**Computed values: mean nearest-neighbour distance and surface energy of films with (010) faces**

Here we look at 9 films with (010) faces. For each one, the table gives the mean nearest-neighbour distance and surface energy as calculated with PET-MAD-S 1.6+D3(BJ) using UPET 0.3.1.

```
crystal            crystal structure    film  mean nearest-neighbour distance (Å)  surface energy (J/m²)
Si2GeN4(010)                  P2_1/m   7.4 Å                                 1.70                  2.961
Al2In2AsN3(010)                   Cm   7.0 Å                                 1.98                  1.069
AlGa3P2N2(010)                    Cm   5.3 Å                                 1.99                  1.230
Li3Zn2SbO6(010)                 C2/m  13.4 Å                                 2.01                  1.402
CaF2(010)                       Pnma   7.3 Å                                 2.24                  0.864
Ag2GeS3(010)                  Cmc2_1   3.5 Å                                 2.25                  0.381
Al2GaBSb2As2(010)                 Cm   4.0 Å                                 2.27                  0.678
In3AsP2(010)                    Imm2  12.8 Å                                 2.54                  0.852
Sr3P4(010)                      Fdd2   8.6 Å                                 2.58                  0.728
```

Next, compare surface energy and mean nearest-neighbour distance. In this table, a higher surface energy usually goes along with a smaller mean nearest-neighbour distance. Looking closely, Li3Zn2SbO6(010) and Al2In2AsN3(010) do not fit the pattern. The surface energy is 1.402 J/m² for Li3Zn2SbO6(010) and 1.069 J/m² for Al2In2AsN3(010), while the mean nearest-neighbour distance is 2.01 Å for Li3Zn2SbO6(010) and 1.98 Å for Al2In2AsN3(010), so the mean nearest-neighbour distance of Li3Zn2SbO6(010) is larger. The 3 crystals that contain nitrogen have a mean surface energy of 1.753 J/m². For the others, the mean is 0.818 J/m². Among these crystals, Si2GeN4(010) has the highest surface energy (2.961 J/m²). The lowest value, 0.381 J/m², is found for Ag2GeS3(010).